Covered here: 14 films that contain silicon, each with its surface energy and mean nearest-neighbour distance as calculated by MACE-MPA-0 in MACE.

```
crystal           crystal structure    film  surface energy (J/m²)  mean nearest-neighbour distance (Å)
W2MoSi6(100)                   C2/m  17.6 Å                    2.3                                 2.53
MoSiGe(100)                    Pnma   9.3 Å                    1.8                                 2.53
SiO2(110)                    C222_1  13.2 Å                    1.7                                 1.59
La2CuSi(110)                 P4/mmm   5.1 Å                    0.6                                 2.93
NiSi2(110)                 fluorite   5.7 Å                    1.2                                 2.32
Si2GeSnC2(11-20)               P3m1   3.5 Å                    0.7                                 1.93
CoNiSi2(100)                   P2_1   8.9 Å                    2.0                                 2.27
HfTiSi2(100)                 Pmn2_1   3.7 Å                    1.8                                 2.55
WMoSi2C4(11-20)                P3m1   4.6 Å                    2.2                                 1.89
WSiGe(010)                       Cm   9.2 Å                    1.5                                 2.58
La2AlPtSi2(100)                Imm2   8.5 Å                    1.1                                 2.66
Si2GeC(11-20)                  P3m1   3.4 Å                    0.6                                 1.94
NiRuSi4(11-20)                 R-3m   5.8 Å                    1.2                                 2.34
SiC(100)                       Pmma   4.5 Å                    1.6                                 1.75
```

Of the entries, 3 contain molybdenum. Their mean surface energy is 2.1 J/m², against 1.3 J/m² for the remainder. In this set, knowing the surface energy of a crystal says little about its mean nearest-neighbour distance.